**Net spin moment per atom, formation energy and degree of spin polarisation near the Fermi level across a set of crystals that contain palladium**

I ran PBE calculations in GPAW for 8 crystals that contain palladium, and the table gives the resulting net spin moment per atom, formation energy and degree of spin polarisation near the Fermi level.

```
crystal,structure,net moment per atom (μB),formation energy (eV/atom),degree of spin polarisation (%)
CoPdGe,P-62m,0.283,-0.2477,56.2
VPd3,Cu3Au type,0.316,-0.2347,87.5
FePdPt,Imm2,1.219,-0.1589,38.2
Fe2PdRh,P4/mmm,1.698,-0.0328,30.4
MnCoNi3Pd3,P4mm,1.051,-0.0240,63.5
MnNi6Pd,P4/mmm,0.905,-0.0183,50.7
MnCoNiPd,Pmmm,1.485,-0.0094,31.9
Ni6Pd,R-3,0.621,0.0263,79.8
```

There was a general tendency for a larger net spin moment per atom to go with a lower degree of spin polarisation near the Fermi level. This did not hold for Ni6Pd compared with CoPdGe. With a larger net spin moment per atom of 0.621 μB against 0.283 μB, Ni6Pd still had a higher degree of spin polarisation near the Fermi level, 79.8 % against 56.2 %.